Computed minimum optical phonon frequency, elastic constant C12 and maximum zone-centre phonon frequency without LO shift for crystals that contain silicon

This table covers 10 crystals that contain silicon. It shows the minimum optical phonon frequency, elastic constant C12 and maximum zone-centre phonon frequency without LO shift of each. The values were computed with MACE-MPA-0+D3(BJ), using MACE.

```
crystal     structure  min. optical phonon at Γ (cm⁻¹)  C12 (GPa)  max. phonon at Γ, no LO shift (cm⁻¹)
MgSiO3           R-3c                            133.5      92.75                               1028.71
BaSiN2           P3m1                            112.4      72.93                                997.79
Al2HgSiO6       P-3m1                             41.2     144.51                                867.68
Si3Pb3N8          P-6                           -127.4      69.72                                864.98
Ba2SiGeN4         I-4                             95.4      67.60                                835.71
Ca2SiGeN4         I-4                            145.7      66.30                                805.99
Zn2SiSnO6          R3                            117.6     143.02                                676.80
ScSiSe3           R-3                             72.7      26.39                                563.44
SiPbAsP           R3m                             12.1      29.96                                490.26
Li2HgSiTe4      I-42m                             29.7      26.69                                364.31
```

Crystals with a higher elastic constant C12 mostly have a higher maximum zone-centre phonon frequency without LO shift as well. This is a tendency, not a strict rule. Zn2SiSnO6 and Si3Pb3N8 go against this tendency. Zn2SiSnO6 has the higher elastic constant C12, 143.02 GPa against 69.72 GPa. Yet its maximum zone-centre phonon frequency without LO shift is lower, 676.80 cm⁻¹ against 864.98 cm⁻¹. The 3 crystals that contain oxygen have a mean elastic constant C12 of 126.76 GPa. The remaining crystals average 51.37 GPa. The table lists imaginary phonon frequencies as negative numbers. Any imaginary frequency means the structure is unstable as given.